The following table summarises calculated maximum atomic spin moment and degree of spin polarisation near the Fermi level for 6 crystals that contain lanthanum, obtained with WC in GPAW. The crystal structures used here had been relaxed beforehand with PBE. The mean atomic mass given in the table is not a calculated result but follows directly from the chemical formula.

```
crystal     structure  mean atomic mass (u)  max. spin moment of an atom (μB)  degree of spin polarisation (%)
LaCo2P2        I4/mmm                 63.74                               0.4                               35
KLaRu2Se6      P4/mmm                 85.40                               0.5                                6
LaTiO3           P3m1                 46.95                               0.8                               93
LaCeH6           R-3m                 35.63                               0.9                               98
LaFe3Si2       P6/mmm                 60.44                               1.3                               61
La2Ga4FeNi       Amm2                 83.91                               1.9                                8
```

Of the crystals listed, LaCeH6 has the highest degree of spin polarisation near the Fermi level (98 %), while the lowest degree of spin polarisation near the Fermi level belongs to KLaRu2Se6 (6 %). In this table the ranking by degree of spin polarisation near the Fermi level is the exact reverse of the ranking by mean atomic mass.